We calculate distance to the site's neighbours and change in volume per atom for 7 point defects in crystals that contain aluminium with LDA, using CP2K, and list them below.

| crystal | crystal structure | defect | mean distance to neighbours (Å) | change in volume (%) |
|---|---|---|---|---|
| Al2GaAs2P | I-4m2 | 25% Se | 2.52 | 0.76 |
| Al2CdSe4 | I4_1/amd | Ag-doped, cell of 28 atoms | 2.54 | −0.84 |
| AlIn2SbAs2 | P3m1 | 12.5% Cd | 2.62 | −0.86 |
| Al2BAsP2 | I-4m2 | Si-doped, cell of 30 atoms | 2.35 | 2.54 |
| Ti4AlN3 | P6_3/mmc | 4.17% C | 2.10 | 0.12 |
| Sc3AlN4 | R-3m | 16.7% Cd | 2.36 | 2.62 |
| Al2Cu | antifluorite | 6.25% Ge | 2.45 | −0.06 |

The change in volume per atom ranges from −0.86 % for AlIn2SbAs2 with 12.5% Cd to 2.62 % for Sc3AlN4 with 16.7% Cd. A larger distance to the site's neighbours mostly comes with a smaller change in volume per atom. Exceptions exist, among them Sc3AlN4 with 16.7% Cd and Ti4AlN3 with 4.17% C. The distance to the site's neighbours of Sc3AlN4 with 16.7% Cd is larger (2.36 Å versus 2.10 Å), while its change in volume per atom is larger (2.62 % versus 0.12 %). With almost equal distances to the site's neighbours (2.52 Å and 2.54 Å), Al2GaAs2P with 25% Se and Ag-doped Al2CdSe4 still differ clearly in change in volume per atom: 0.76 % against −0.84 %.